Calculated band gaps of crystals with the rock-salt structure that contain chlorine

This table holds calculated band gaps of 7 crystals with the rock-salt structure that contain chlorine. Method: G0W0@PBE, program: ABINIT. Before these calculations, each structure was relaxed with r2SCAN. The mean atomic mass is not a calculated result. It follows from the formula.

```
crystal  band gap (eV)  mean atomic mass (u)
LiCl               9.1                  21.2
NaCl               8.1                  29.2
KCl                8.1                  37.3
RbCl               7.8                  60.5
CsCl               7.5                  84.2
TlCl               4.0                 119.9
AgCl               2.3                  71.7
```

Where the band gap is larger, the mean atomic mass is usually lower. Compare CsCl and AgCl: the band gap is larger for CsCl (7.5 eV, against 2.3 eV), but the mean atomic mass is higher (84.2 u, against 71.7 u). LiCl has the largest band gap in the table, 9.1 eV, and AgCl the smallest, 2.3 eV.